This table holds 8 films that contain zinc. The mean nearest-neighbour distance and surface energy shown for each were calculated with rigid-ion Morse in LAMMPS.

```
crystal	crystal structure	film	mean nearest-neighbour distance (Å)	surface energy (J/m²)
Ca4ZnO5(110)	I4/m	21.1 Å	2.24	1.25
BaZnO2(10-10)	P3_121	11.9 Å	2.11	1.13
Mg5ZnO6(100)	C2/m	6.4 Å	2.11	1.10
MgZn5O6(10-10)	P31m	14.6 Å	1.95	1.28
ZnSn2O5(001)	Cmcm	5.1 Å	1.94	2.02
MgZn3O4(010)	Amm2	11.7 Å	1.93	2.84
MgZn2O3(11-20)	P3m1	6.4 Å	1.92	1.28
Zn2SiO4(110)	I-42d	5.0 Å	1.68	1.38
```

Of all entries, MgZn3O4(010) has the highest surface energy, at 2.84 J/m², and Mg5ZnO6(100) the lowest, at 1.10 J/m². Crystals with a larger mean nearest-neighbour distance mostly have a lower surface energy.

There are exceptions, such as ZnSn2O5(001) and MgZn2O3(11-20): ZnSn2O5(001) has the larger mean nearest-neighbour distance (1.94 Å against 1.92 Å), yet its surface energy is higher (2.02 J/m² against 1.28 J/m²). Compare MgZn5O6(10-10) and MgZn3O4(010): almost equal in mean nearest-neighbour distance, at 1.95 Å and 1.93 Å, yet far apart in surface energy, at 1.28 J/m² and 2.84 J/m².